**Reading a table of band gaps for crystals of space group Fm-3m that contain oxygen**

We calculated the band gaps of 7 crystals of space group Fm-3m that contain oxygen with MS2, running the calculations in VASP. The table gathers the results. Before these calculations, the crystal structures had been relaxed with a different method, PBEsol. Unlike the other values, the mean atomic mass is simply worked out from the formula of each crystal.

```
crystal      band gap (eV)  mean atomic mass (u)
Na6S2ClO8F             5.3                  21.4
Na6Se2ClO8F            4.4                  26.6
Na6Te2ClO8F            3.4                  32.0
Ba2ZnWO6               3.2                  62.0
K2TaNbO6               2.0                  44.8
YTaGe2O6               1.4                  51.1
CaZrTi2O6              0.0                  32.3
```

Scanning the band gap column, you will find the largest value for Na6S2ClO8F, at 5.3 eV, and the smallest for CaZrTi2O6, at 0.0 eV. There is a tendency here, though not a strict law. A higher mean atomic mass generally goes with a smaller band gap.

Not every pair follows this rule. Ba2ZnWO6 has a higher mean atomic mass than CaZrTi2O6 (62.0 u against 32.3 u), yet its band gap is larger: 3.2 eV against 0.0 eV. In Na6S2ClO8F 5.3 eV, Na6Se2ClO8F 4.4 eV, Na6Te2ClO8F 3.4 eV, a single element is replaced by the next one down its group each time, and the band gap goes down with each replacement.